**Computed mean nearest-neighbour distance, band gap and density of crystals that contain cadmium**

The table lists 7 crystals that contain cadmium with their mean nearest-neighbour distance, band gap and density, calculated with vdW-DF-cx in SIESTA.

| crystal | structure | mean nearest-neighbour distance (Å) | band gap (eV) | density (g/cm³) |
|---|---|---|---|---|
| Mg5CdSe6 | P3m1 | 2.5970 | 2.0 | 3.61 |
| In2CdS4 | I-4 | 2.5060 | 1.4 | 4.46 |
| ZnCdP4 | F222 | 2.3333 | 0.8 | 4.09 |
| In2CdSe4 | I-4 | 2.6344 | 0.8 | 5.51 |
| In2CdTe4 | I-4 | 2.8305 | 0.7 | 5.84 |
| Cd2Ge2AsP3 | C2 | 2.4240 | 0.4 | 4.77 |
| CdAuSn2 | P-3m1 | 2.8457 | 0.0 | 9.00 |

The band gap ranges from 0.0 eV for CdAuSn2 to 2.0 eV for Mg5CdSe6. A larger band gap tends to go with a lower density in this table. The tendency does not hold for In2CdS4 and ZnCdP4. Although In2CdS4 has the larger band gap, 1.4 eV compared with 0.8 eV, its density of 4.46 g/cm³ is higher than the 4.09 g/cm³ of ZnCdP4.